# Data on maximum shift of a host atom, defect formation energy and outward shift of the neighbours for point defects in crystals that contain ruthenium

For each of 13 point defects in crystals that contain ruthenium, the table gives maximum shift of a host atom, defect formation energy and outward shift of the neighbours. The values come from calculations with MACE-MPA-0, carried out in MACE 0.3.16.

| crystal | crystal structure | defect | max. shift of a host atom (Å) | defect formation energy (eV) | mean outward shift of neighbours (Å) |
|---|---|---|---|---|---|
| Al4CuRu | I422 | Ru vacancy, cell of 23 atoms | 0.07 | 2.7 | -0.054 |
| PtRu3 | Imm2 | Ru-on-Pt antisite, cell of 36 atoms | 0.03 | -0.2 | -0.022 |
| NiRuGe4 | R-3m | Ru-on-Ni antisite, cell of 24 atoms | 0.05 | 0.3 | 0.047 |
| RhRu11 | Amm2 | Ru vacancy (site 7 of 8), cell of 35 atoms | 0.03 | 2.7 | -0.007 |
| Ni3RuSi8 | Pm-3m | Ni vacancy, cell of 23 atoms | 0.27 | 2.2 | -0.056 |
| ZrRu | CsCl type | Zr-on-Ru antisite, cell of 32 atoms | 0.05 | 1.1 | 0.054 |
| RuSb2 | Pnnm | Sb-on-Ru antisite, −2.4% biaxial strain in the (001) plane, cell of 24 atoms | 0.28 | 2.1 | 0.232 |
| TiRuO4 | P-42_1m | O vacancy (next to 2 Ru and 1 Ti), cell of 23 atoms | 0.31 | 3.5 | 0.090 |
| NbRu3 | Cu3Au type | Ru vacancy, cell of 31 atoms | 0.10 | 2.1 | -0.032 |
| Al2Ru | I4/mmm | Ru vacancy, cell of 26 atoms | 0.07 | 0.6 | -0.029 |
| LiGa4Ru | P4/mmm | Ga vacancy, cell of 23 atoms | 1.32 | 1.1 | -0.206 |
| FeRu2Sn | Heusler | Fe-on-Ru antisite, cell of 32 atoms | 0.05 | 0.2 | -0.032 |
| LaRu3C2 | P6/mmm | Ru-on-La antisite, cell of 36 atoms | 0.15 | 2.4 | -0.035 |

No clear relation between maximum shift of a host atom and outward shift of the neighbours is seen in this table. The largest outward shift of the neighbours in the table belongs to the Sb-on-Ru antisite in RuSb2 (0.232 Å), the smallest outward shift of the neighbours to the Ga vacancy in LiGa4Ru (-0.206 Å).

All defects are in the neutral charge state, and their energies are given for exchange of atoms with the pure elements.